## A table of Young's modulus, elastic constant C12 and lattice parameter a for crystals of the Cu3Au type

Here we look at 11 crystals of the Cu3Au type. Their Young's modulus, elastic constant C12 and lattice parameter a were calculated with CHGNet 0.3.0, using the chgnet package, and are given in the table.

\begin{tabular}{lrrr}
\hline
crystal & Young's modulus (GPa) & C12 (GPa) & a (Å) \\
\hline
GdIn3 & 19.70 & 54.4 & 4.674 \\
Fe3Si & 85.43 & 59.1 & 3.522 \\
TmMg3 & 33.36 & 34.9 & 4.632 \\
Fe3Ge & 57.83 & 103.0 & 3.601 \\
ZnAg3 & 42.86 & 83.7 & 4.098 \\
FeNi3 & 107.71 & 104.1 & 3.522 \\
LaPd3 & 47.49 & 94.6 & 4.231 \\
MgZr3 & 22.28 & 75.6 & 4.485 \\
Ag3Au & 49.04 & 76.8 & 4.160 \\
Fe3Sn & 82.37 & 94.7 & 3.820 \\
Ag3Hg & 28.36 & 60.5 & 4.241 \\
\hline
\end{tabular}

When we compare the Young's modulus with the lattice parameter a, we see that a higher Young's modulus usually comes with a smaller lattice parameter a. TmMg3 and MgZr3 depart from this pattern. The Young's modulus is higher for TmMg3 (33.36 GPa) than for MgZr3 (22.28 GPa), yet the lattice parameter a of TmMg3, at 4.632 Å, is larger than the 4.485 Å found for MgZr3.